### The minimum optical phonon frequency, maximum zone-centre phonon frequency without LO shift and Debye temperature of crystals of three elements

For 8 crystals of three elements, the minimum optical phonon frequency, maximum zone-centre phonon frequency without LO shift and Debye temperature were calculated with PET-OMat-S using UPET 0.3.1, and the results are collected in the table below.

<table>
<tr><th>crystal</th><th>structure</th><th>min. optical phonon at Γ (cm⁻¹)</th><th>max. phonon at Γ, no LO shift (cm⁻¹)</th><th>elastic Debye temperature (K)</th></tr>
<tr><td>Si4PbC5</td><td>I-4</td><td>180.55</td><td>800.5</td><td>746.77</td></tr>
<tr><td>V2AlC</td><td>R3m</td><td>192.28</td><td>698.1</td><td>725.07</td></tr>
<tr><td>VWC</td><td>Pna2_1</td><td>113.49</td><td>762.6</td><td>500.23</td></tr>
<tr><td>Nb3CN</td><td>R3m</td><td>90.31</td><td>606.1</td><td>494.64</td></tr>
<tr><td>Hf5SnN6</td><td>C2/m</td><td>75.48</td><td>510.8</td><td>390.96</td></tr>
<tr><td>FeCo2Pd2</td><td>C2/m</td><td>111.47</td><td>254.3</td><td>341.64</td></tr>
<tr><td>Mg4Se3S</td><td>P-43m</td><td>78.27</td><td>311.2</td><td>264.22</td></tr>
<tr><td>ZnPbTe2</td><td>R-3m</td><td>-34.08</td><td>115.9</td><td>127.04</td></tr>
</table>

On the whole, the maximum zone-centre phonon frequency without LO shift is higher where the Debye temperature is higher. Compared with VWC, V2AlC has the higher Debye temperature (725.07 K against 500.23 K) and nevertheless the lower maximum zone-centre phonon frequency without LO shift (698.1 cm⁻¹ against 762.6 cm⁻¹), contrary to the tendency.

Separating the 4 crystals that contain carbon from the remainder gives mean values of the Debye temperature of 616.68 K and 280.96 K, respectively. The Debye temperature ranges from 127.04 K for ZnPbTe2 to 746.77 K for Si4PbC5. The table lists the computed phonon frequencies. A negative value corresponds to an imaginary frequency, and from this it follows that the structure is not stable in this arrangement.